For 18 films with (001) faces, the work function and density of states near the Fermi level given here were calculated with WC, using GPAW 26.7.0. Before these calculations, the structures were relaxed with PBEsol.

\begin{tabular}{lrrrr}
\hline
crystal & crystal structure & film & work function (eV) & DOS within 0.2 eV of the Fermi level (states/eV per atom) \\
\hline
Pt(001) & fcc & 15.7 Å & 5.753 & 1.825 \\
Cr5Ni2(001) & – & 10 Å, Ni at the surface & 4.953 & 1.203 \\
TiAu2(001) & – & 13 Å, Au at the surface & 5.252 & 1.053 \\
Al4Co3(001) & C2/m & 13.5 Å & 4.210 & 0.973 \\
TiSiGe(001) & C2/c & 6.5 Å & 4.021 & 0.956 \\
Fe2Si(001) & I4/mmm & 13.2 Å & 4.638 & 0.939 \\
IrO2(001) & rutile & 7.9 Å & 5.078 & 0.838 \\
WGe2(001) & I4/mmm & 12.3 Å & 4.528 & 0.699 \\
Ta2NbSi6(001) & – & 13 Å, Ta at the surface & 4.224 & 0.653 \\
V4GaS8(001) & F-43m & 14.3 Å & 5.182 & 0.604 \\
FeB(001) & Pnma & 5.9 Å & 4.821 & 0.602 \\
MnSi(001) & P2\_13 & 6.7 Å & 4.374 & 0.594 \\
Li2AgSn2(001) & I4\_1/amd & 9.9 Å & 3.954 & 0.531 \\
TaNbMoSi6(001) & – & 13 Å, Mo at the surface & 4.458 & 0.478 \\
TaB(001) & Cmcm & 9.4 Å & 3.669 & 0.281 \\
LiTiO2(001) & – & 8 Å, Ti at the surface & 2.505 & 0.232 \\
YBi(001) & rock salt & 12.5 Å & 4.081 & 0.140 \\
ScN(001) & – & 11 Å, Sc at the surface & 3.562 & 0.015 \\
\hline
\end{tabular}

Taken as a whole, the table shows a tendency for the density of states near the Fermi level to be higher in crystals whose work function is larger. For V4GaS8(001) (work function 5.182 eV, density of states near the Fermi level 0.604 states/eV per atom) and Al4Co3(001) (work function 4.210 eV, density of states near the Fermi level 0.973 states/eV per atom), the tendency fails: the larger work function belongs to V4GaS8(001), yet its density of states near the Fermi level is lower.